For 7 single layers, the table gives ionisation energy and electron affinity. The values come from PW91 calculations that I run in PySCF. The geometries are those relaxed with PBEsol, a separate step with another method.

| crystal | ionisation energy (eV) | electron affinity (eV) |
|---|---|---|
| WMoTe4 | 4.8 | 3.6 |
| CrSnTe3 | 4.9 | 4.7 |
| CrGeTe3 | 5.0 | 4.6 |
| HgPSe2S | 5.9 | 4.5 |
| CuCl2 | 7.0 | 5.9 |
| SrIBr | 7.1 | 2.4 |
| ZrHfO4 | 8.2 | 3.7 |

Between the electron affinity and the ionisation energy, this table shows no clear relation.